Below, 8 single layers are listed together with their band gap, mean nearest-neighbour distance and in-plane Young's modulus. All values were obtained from calculations with r2SCAN in the unnamed plane-wave code.

| crystal | band gap (eV) | mean nearest-neighbour distance (Å) | in-plane Young's modulus (N/m) |
|---|---|---|---|
| AlClO | 6.85 | 2.008 | 168.61 |
| WS2 | 1.89 | 2.410 | 148.05 |
| WSeS | 1.80 | 2.454 | 135.92 |
| SnSe2 | 1.13 | 2.716 | 64.18 |
| HfTeSe | 0.30 | 2.748 | 61.68 |
| ZrHfP2Cl2 | 2.39 | 2.569 | 59.50 |
| In2Te3 | 0.00 | 2.931 | 57.51 |
| Pb2BrN | 1.27 | 2.446 | 42.19 |

In most cases, the band gap is smaller where the mean nearest-neighbour distance is larger. An exception is formed by ZrHfP2Cl2 and Pb2BrN: ZrHfP2Cl2 has the larger mean nearest-neighbour distance (2.569 Å against 2.446 Å), yet its band gap is larger (2.39 eV against 1.27 eV). The band gap ranges from 0.00 eV for In2Te3 to 6.85 eV for AlClO.